# Calculated mean nearest-neighbour distance and energy above the bulk of single layers

For each of 10 single layers, mean nearest-neighbour distance and energy above the bulk are given. These were obtained with SevenNet-0+D3(BJ), run in SevenNet.

| crystal | mean nearest-neighbour distance (Å) | energy above the bulk (J/m²) |
|---|---|---|
| HgSnSe2 | 2.69 | 0.4 |
| GaInSe2 | 2.57 | 0.3 |
| BiI3 | 3.10 | 0.2 |
| GaInS2 | 2.45 | 0.3 |
| BaSnF4 | 2.35 | 0.2 |
| BiSb3Te3S3 | 2.80 | 0.4 |
| Bi2Te2Se | 3.05 | 0.4 |
| CdI2 | 3.01 | 0.2 |
| Ga2BiSbTe6 | 2.74 | 0.3 |
| SiPbAs2 | 2.45 | 0.4 |

No consistent trend links the mean nearest-neighbour distance to the energy above the bulk across these crystals.